### Crystals that contain silicon: calculated Young's modulus and longitudinal speed of sound

Below are Young's modulus and longitudinal speed of sound of 10 crystals that contain silicon. They come from r2SCAN calculations run in VASP.

```
crystal      structure  Young's modulus (GPa)  longitudinal speed of sound (km/s)
Y2Si2O7           C2/m                    165                                 7.6
Cd2SiGeP4          I-4                    105                                 5.6
Si7Sn               Pm                    146                                 7.4
Si6Ge5C           P31m                    177                                 7.0
SiC              P-6m2                    405                                12.0
Rh3Si2Se2         R-3m                    169                                 5.4
Cu2HgSiTe3S         Cm                     63                                 3.7
SiSn              R-3m                     72                                 4.6
Zr2SiN4         spinel                    358                                 9.0
MoSi2           P6_222                    395                                 8.4
```

The highest longitudinal speed of sound belongs to SiC. The lowest belongs to Cu2HgSiTe3S. As a tendency, a higher longitudinal speed of sound goes with a higher Young's modulus. Y2Si2O7 and Si6Ge5C go against the tendency. The longitudinal speed of sound is higher for Y2Si2O7, at 7.6 km/s against 7.0 km/s. Its Young's modulus is still lower, at 165 GPa against 177 GPa. A further exception is Si7Sn compared with Rh3Si2Se2. The longitudinal speed of sound of Si7Sn is higher: 7.4 km/s versus 5.4 km/s. Its Young's modulus is still lower: 146 GPa versus 169 GPa.